### Table of crystals that contain silicon with density and mean nearest-neighbour distance

The following table holds density and mean nearest-neighbour distance of 13 crystals that contain silicon, as computed with r2SCAN in GPAW. The mean atomic mass is not a calculated result. It follows directly from the formula.

```
crystal      structure  density (g/cm³)  mean atomic mass (u)  mean nearest-neighbour distance (Å)
Si2GeSnO8         Immm             5.63                  31.3                               1.8246
Si2GeC           I-42d             3.90                  35.2                               2.0538
Zr2Si3Sn2C3       P3m1             5.42                  54.0                               2.1397
Si3Ge3SnC          R3m             4.57                  54.1                               2.1934
CoNiSi4           R-3m             4.99                  38.3                               2.2971
V2SiP2S2         P-6m2             3.69                  36.6                               2.3370
ZrCo6Si6        P6/mmm             6.60                  47.2                               2.3562
Si3Ge           Pmn2_1             3.13                  39.2                               2.3637
SiGe2             P3m1             4.38                  57.8                               2.4163
PdPtSi2         Pmc2_1             9.88                  89.4                               2.4309
TiPtSi            Pnma            10.13                  90.3                               2.4710
Zr2Ru3MoSi3       Amm2             8.07                  74.0                               2.5303
SiGe4Sn3            R3             5.70                  84.3                               2.5339
```

The mean atomic mass and the density tend to rise together here: a higher mean atomic mass usually comes with a higher density. Si3Ge and Si2GeSnO8 do not fit the tendency. With the higher mean atomic mass (39.2 u against 31.3 u), Si3Ge still has the lower density (3.13 g/cm³ against 5.63 g/cm³). The comparison of Si3Ge and Si2GeSnO8 follows from the volumes. The atoms of Si3Ge occupy 20.8 Å³ each, those of Si2GeSnO8 only 9.2 Å³. With density given by mean atomic mass over volume per atom, Si3Ge ends up less dense even though its atoms are heavier. Likewise, the comparison of SiGe2 with ZrCo6Si6 runs against the tendency. SiGe2 has the higher mean atomic mass, 57.8 u compared with 47.2 u, but its density of 4.38 g/cm³ is lower than the 6.60 g/cm³ we compute for ZrCo6Si6. SiGe2 is the less dense of the two although its atoms are heavier. They take up more room, 21.9 Å³ per atom against 11.9 Å³ for ZrCo6Si6, and since density is the mean atomic mass over the volume per atom, that accounts for it.